**Point defects in crystals that contain tungsten and their calculated change in volume per atom and distance to the site's neighbours**

The table below lists 9 point defects in crystals that contain tungsten with their change in volume per atom and distance to the site's neighbours. All of these values come from PBE calculations run in VASP.

| crystal | crystal structure | defect | change in volume (%) | mean distance to neighbours (Å) |
|---|---|---|---|---|
| W2MoN3 | P3m1 | 25% Zr | 4.82 | 2.1052 |
| WO3 | Cmcm | 8.33% F | -0.78 | 2.1261 |
| WB | I4_1/amd | 12.5% P | 4.12 | 2.1130 |
| TiWO5 | Pmn2_1 | 10% N | -0.42 | 1.8819 |
| TaWSi4 | C2/m | Ti-doped, cell of 36 atoms | -0.29 | 2.6586 |
| WMoO6 | P4cc | V-doped, cell of 32 atoms | 1.76 | 1.8471 |
| Li2CuW2O8 | P-1 | 12.5% N | -0.38 | 1.9369 |
| K2WCl6 | Fm-3m | Rb-doped, cell of 36 atoms | 0.79 | 3.5745 |
| W5Mo | Cmmm | 5% Ta | 0.42 | 2.7715 |

If you look for a relation between the change in volume per atom and the distance to the site's neighbours here, you won't find a clear one. The distance to the site's neighbours spans from 1.8471 Å for V-doped WMoO6 up to 3.5745 Å for Rb-doped K2WCl6. If we split the table, the 4 crystals that contain oxygen average 1.9480 Å in distance to the site's neighbours, and the others average 2.6446 Å.